**Memo on ionisation energy, mean nearest-neighbour distance, surface energy and minimum direct gap of films that contain gallium**

For 13 films that contain gallium I calculated the ionisation energy, mean nearest-neighbour distance, surface energy and minimum direct gap with PBEsol in the unnamed code. The results are in the table that follows.

```
crystal,crystal structure,film,ionisation energy (eV),mean nearest-neighbour distance (Å),surface energy (J/m²),minimum direct gap (eV)
GaInBiAs(11-20),R3m,8.8 Å,4.4,2.56,0.4,0.559
Ga3In2As5(11-20),R3m,8.2 Å,5.0,2.47,0.6,1.057
Ga2In3As5(11-20),R3m,6.3 Å,5.0,2.52,0.6,0.648
GaIn2AsP2(010),Cc,12.3 Å,5.1,2.43,0.7,1.091
AlGaIn2P4(010),Cm,10.0 Å,5.4,2.39,0.8,1.377
AlGaInP3(110),C222_1,5.3 Å,4.5,2.36,0.9,1.105
AlGa4P2N3(11-20),R3m,5.1 Å,5.2,2.01,0.9,0.883
AlGaO3(010),Cc,11.2 Å,7.2,1.73,1.1,3.084
Ga2O3(001),C2/m,11.3 Å,6.8,1.85,1.2,1.169
YGaO3(001),C2/m,12.0 Å,6.6,1.91,1.6,1.849
Al2GaIn3N6(010),Cm,10.0 Å,5.2,1.93,1.6,0.930
Al2Ga2SiO8(001),C2/m,22.4 Å,6.6,1.78,1.6,1.788
Al2GaInN4(100),I-4,11.4 Å,4.8,1.88,2.6,0.572
```

I see a tendency for the minimum direct gap to follow the ionisation energy: where the ionisation energy is higher, the minimum direct gap is mostly larger too. I find that AlGa4P2N3(11-20) and AlGaInP3(110) break the tendency. AlGa4P2N3(11-20) has the higher ionisation energy (5.2 eV to 4.5 eV), while its minimum direct gap, 0.883 eV, is smaller than that of AlGaInP3(110), 1.105 eV. No crystal in the table exceeds AlGaO3(010) in minimum direct gap (3.084 eV), and none falls below GaInBiAs(11-20) (0.559 eV).